# Crystals of space group P-4m2 and their minimum direct gaps

The table holds 10 crystals of space group P-4m2. It lists their minimum direct gaps. VASP 6.6.1 was used to compute these with HSEsol. A separate relaxation with PBE gave the crystal structures. The mean atomic mass does not come from the calculations. The formula fixes it.

```
crystal   minimum direct gap (eV)  mean atomic mass (u)
ScTaO4                      4.214                 48.32
LiInTe2                     1.436                 94.24
TiGeO4                      3.561                 30.75
ZnCdO2                      1.309                 52.45
HfTi3O8                     3.567                 37.51
InAlSb2                     0.944                 96.33
Al2SbP                      1.202                 51.67
Ga2SbP                      0.645                 73.05
HfGeO4                      2.357                 52.52
Si5Ge6Sn                    0.809                 57.91
```

ScTaO4 has the largest minimum direct gap in the table, at 4.214 eV. Ga2SbP has the smallest, at 0.645 eV. Crystals with a larger minimum direct gap mostly have a lower mean atomic mass. This is a tendency, not a strict rule. ScTaO4 and TiGeO4 go against this tendency. ScTaO4 has the larger minimum direct gap, 4.214 eV against 3.561 eV. Yet its mean atomic mass is higher, 48.32 u against 30.75 u. Consider the 5 crystals that contain oxygen. On average their minimum direct gap is 3.002 eV. The other crystals average 1.007 eV.